The calculated density of states near the Fermi level and Fermi velocity of a set of crystals of two elements

Using PBE+D4 in VASP 6.6.1, we calculated the density of states near the Fermi level and Fermi velocity of 14 crystals of two elements, and the results are collected in the table below. The mean atomic mass in the table is not a calculated result, but follows directly from each formula.

```json
[
  {"crystal": "AlSb (NiAs type)", "mean atomic mass (u)": 74, "DOS within 0.2 eV of the Fermi level (states/eV per atom)": 0.4, "mean Fermi velocity (×10⁵ m/s)": 8.339},
  {"crystal": "GaAs (rock salt)", "mean atomic mass (u)": 72, "DOS within 0.2 eV of the Fermi level (states/eV per atom)": 0.5, "mean Fermi velocity (×10⁵ m/s)": 9.586},
  {"crystal": "AlGa (R-3m)", "mean atomic mass (u)": 48, "DOS within 0.2 eV of the Fermi level (states/eV per atom)": 0.4, "mean Fermi velocity (×10⁵ m/s)": 14.266},
  {"crystal": "BiSb (NiAs type)", "mean atomic mass (u)": 165, "DOS within 0.2 eV of the Fermi level (states/eV per atom)": 0.5, "mean Fermi velocity (×10⁵ m/s)": 7.350},
  {"crystal": "CuCl2 (P4/mmm)", "mean atomic mass (u)": 45, "DOS within 0.2 eV of the Fermi level (states/eV per atom)": 0.6, "mean Fermi velocity (×10⁵ m/s)": 4.297},
  {"crystal": "BiSe (rock salt)", "mean atomic mass (u)": 144, "DOS within 0.2 eV of the Fermi level (states/eV per atom)": 0.7, "mean Fermi velocity (×10⁵ m/s)": 9.832},
  {"crystal": "MgAg (CsCl type)", "mean atomic mass (u)": 66, "DOS within 0.2 eV of the Fermi level (states/eV per atom)": 0.3, "mean Fermi velocity (×10⁵ m/s)": 12.863},
  {"crystal": "BiSb (zinc blende)", "mean atomic mass (u)": 165, "DOS within 0.2 eV of the Fermi level (states/eV per atom)": 0.5, "mean Fermi velocity (×10⁵ m/s)": 5.576},
  {"crystal": "CuCl2 (R-3m)", "mean atomic mass (u)": 45, "DOS within 0.2 eV of the Fermi level (states/eV per atom)": 1.1, "mean Fermi velocity (×10⁵ m/s)": 1.442},
  {"crystal": "MgZn (WC type)", "mean atomic mass (u)": 45, "DOS within 0.2 eV of the Fermi level (states/eV per atom)": 0.3, "mean Fermi velocity (×10⁵ m/s)": 10.756},
  {"crystal": "GaSe (rock salt)", "mean atomic mass (u)": 74, "DOS within 0.2 eV of the Fermi level (states/eV per atom)": 0.4, "mean Fermi velocity (×10⁵ m/s)": 10.100},
  {"crystal": "GaSe (NiAs type)", "mean atomic mass (u)": 74, "DOS within 0.2 eV of the Fermi level (states/eV per atom)": 0.3, "mean Fermi velocity (×10⁵ m/s)": 8.777},
  {"crystal": "SiC (WC type)", "mean atomic mass (u)": 20, "DOS within 0.2 eV of the Fermi level (states/eV per atom)": 0.3, "mean Fermi velocity (×10⁵ m/s)": 10.799},
  {"crystal": "CuCl2 (fluorite)", "mean atomic mass (u)": 45, "DOS within 0.2 eV of the Fermi level (states/eV per atom)": 1.6, "mean Fermi velocity (×10⁵ m/s)": 1.696}
]
```

No crystal in the table has a Fermi velocity above that of AlGa, which comes to 14.266 ×10⁵ m/s, and none falls below that of CuCl2 (R-3m), at 1.442 ×10⁵ m/s. Where the density of states near the Fermi level is higher, the Fermi velocity is usually lower.

The comparison of AlGa with GaSe (NiAs type) goes against the trend. With 0.4 states/eV per atom to 0.3 states/eV per atom, AlGa has the higher density of states near the Fermi level, but with 14.266 ×10⁵ m/s to 8.777 ×10⁵ m/s, its Fermi velocity is the higher of the two. The 3 crystals that contain chlorine have a mean Fermi velocity of 2.478 ×10⁵ m/s, against 9.840 ×10⁵ m/s for the rest.